Calculated density of states near the Fermi level and work function of sheets that contain sulfur

Listed here are 13 sheets that contain sulfur with their density of states near the Fermi level and work function. All values were calculated with optB88-vdW in CP2K. The crystal structures were relaxed with PBE+D3(BJ) before these calculations.

```
crystal            form  DOS within 0.2 eV of the Fermi level (states/eV per atom)  work function (eV)
NbS2           2 layers                                                       0.87                6.32
Ta2WS6         2 layers                                                       0.55                6.19
VWS4           2 layers                                                       0.50                6.12
NbMoS4     single layer                                                       0.50                6.23
TaS2       single layer                                                       0.49                5.31
Nb2WMoS8   single layer                                                       0.48                6.23
NbSnS4     single layer                                                       0.46                6.09
TaWS4      single layer                                                       0.41                6.04
LiTa2S4    single layer                                                       0.37                5.99
Zr2HfTaS8  single layer                                                       0.35                5.60
ZrHfTaS6       2 layers                                                       0.32                5.51
TaNbPdS6   single layer                                                       0.17                5.73
HfTeS2         2 layers                                                       0.12                4.76
```

In general, a higher density of states near the Fermi level goes with a larger work function in this table, though not in every case. For TaS2 and LiTa2S4, the tendency is reversed. Although TaS2 has the higher density of states near the Fermi level (0.49 states/eV per atom against 0.37 states/eV per atom), its work function of 5.31 eV is smaller than that of LiTa2S4, 5.99 eV. VWS4 and Nb2WMoS8 also depart from the tendency. The density of states near the Fermi level of VWS4 is higher (0.50 states/eV per atom versus 0.48 states/eV per atom), but its work function of 6.12 eV is smaller than the 6.23 eV of Nb2WMoS8. For work function, the extremes are NbS2 with 6.32 eV and HfTeS2 with 4.76 eV.